Summary of substitution energy and change in volume per atom for boron-doped crystals

We calculated the substitution energy and change in volume per atom of 10 boron-doped crystals with PBE, using VASP, and the results are given below.

| crystal | crystal structure | defect | substitution energy (eV) | change in volume (%) |
|---|---|---|---|---|
| Si3GeO8 | Cmmm | B-doped, cell of 24 atoms | 4.38 | 2.315 |
| BeBr2 | P3_121 | B-doped, cell of 27 atoms | 4.32 | 1.512 |
| HfSi4C5 | I-4 | B-doped, cell of 40 atoms | 1.77 | 1.088 |
| Ti3NbAl2C2 | P3m1 | B-doped, cell of 32 atoms | 1.47 | 0.905 |
| GaInN2 | P3m1 | B-doped, cell of 36 atoms | 1.35 | -2.921 |
| HfC | rock salt | B-doped, cell of 32 atoms | 1.27 | 0.641 |
| Si2GeSn | P3m1 | B-doped, cell of 36 atoms | 0.47 | -2.728 |
| Si3C | P-4m2 | B-doped, cell of 32 atoms | -0.54 | 0.778 |
| MgZn3Cd2O6 | P3m1 | B-doped, cell of 36 atoms | -0.83 | -3.540 |
| GeC7 | P-43m | B-doped, cell of 64 atoms | -4.35 | -2.394 |

The substitution energy ranged from -4.35 eV for B-doped GeC7 to 4.38 eV for B-doped Si3GeO8. A larger change in volume per atom tended to go with a higher substitution energy. A counterexample was B-doped Si3C compared with B-doped GaInN2. Its change in volume per atom of 0.778 % exceeded the -2.921 % of B-doped GaInN2, but its substitution energy of -0.54 eV was lower than the 1.35 eV of B-doped GaInN2. Energies were computed for neutral defects, with the pure elements as the reference for exchanged atoms.